The following table contains formation energy, minimum direct gap and mean nearest-neighbour distance for 9 crystals of space group R3m. The values were calculated with SIESTA at the LDA level. No calculation is required for the mean atomic mass, which is determined by the formula.

```json
[
  {"crystal": "ScBiO3", "formation energy (eV/atom)": -2.70, "minimum direct gap (eV)": 3.0, "mean atomic mass (u)": 60, "mean nearest-neighbour distance (Å)": 2.04},
  {"crystal": "CaSnO3", "formation energy (eV/atom)": -2.42, "minimum direct gap (eV)": 2.2, "mean atomic mass (u)": 41, "mean nearest-neighbour distance (Å)": 2.07},
  {"crystal": "Zr2AuIrSn2", "formation energy (eV/atom)": -0.74, "minimum direct gap (eV)": 1.5, "mean atomic mass (u)": 135, "mean nearest-neighbour distance (Å)": 2.69},
  {"crystal": "HfSiC2", "formation energy (eV/atom)": -0.04, "minimum direct gap (eV)": 1.2, "mean atomic mass (u)": 58, "mean nearest-neighbour distance (Å)": 1.95},
  {"crystal": "Al5B2Sb2As5", "formation energy (eV/atom)": -0.21, "minimum direct gap (eV)": 1.1, "mean atomic mass (u)": 55, "mean nearest-neighbour distance (Å)": 2.34},
  {"crystal": "SnPbP2", "formation energy (eV/atom)": 0.16, "minimum direct gap (eV)": 0.7, "mean atomic mass (u)": 97, "mean nearest-neighbour distance (Å)": 2.55},
  {"crystal": "Hg2SnPb2S5", "formation energy (eV/atom)": -0.49, "minimum direct gap (eV)": 0.5, "mean atomic mass (u)": 109, "mean nearest-neighbour distance (Å)": 2.80},
  {"crystal": "ScSb3Te5S", "formation energy (eV/atom)": -0.42, "minimum direct gap (eV)": 0.4, "mean atomic mass (u)": 108, "mean nearest-neighbour distance (Å)": 2.91},
  {"crystal": "GeSb2Te3Se", "formation energy (eV/atom)": -0.15, "minimum direct gap (eV)": 0.3, "mean atomic mass (u)": 111, "mean nearest-neighbour distance (Å)": 2.92}
]
```

Where the minimum direct gap is larger, the mean nearest-neighbour distance is, as a rule, smaller. Against this trend, the mean nearest-neighbour distance of CaSnO3 (2.07 Å) is larger than that of HfSiC2 (1.95 Å), even though the minimum direct gap of CaSnO3 (2.2 eV) is larger than that of HfSiC2 (1.2 eV). The largest mean nearest-neighbour distance in the table is found for GeSb2Te3Se (2.92 Å), the smallest for HfSiC2 (1.95 Å). It cannot be concluded from calculations of this kind that all of these crystals can be made. Some exist only on paper.